Here we look at 6 crystals with the wurtzite structure. For each one, the Debye temperature, lattice parameter c and longitudinal speed of sound were calculated with PET-OMAD-S, using UPET 0.3.1.

```
crystal,elastic Debye temperature (K),c (Å),longitudinal speed of sound (km/s)
InN,355.2,5.723,5.3
SiGe,412.6,6.442,6.0
CuBr,161.8,6.498,3.5
InP,283.3,6.815,4.7
InAs,228.0,7.067,3.9
InSb,188.0,7.569,3.5
```

In most cases, a crystal whose Debye temperature is higher also has a higher longitudinal speed of sound. Only one element differs along the series InN 355.2 K, InP 283.3 K, InAs 228.0 K, InSb 188.0 K, each time taking the next element down the same group, and each step brings a fall in the Debye temperature.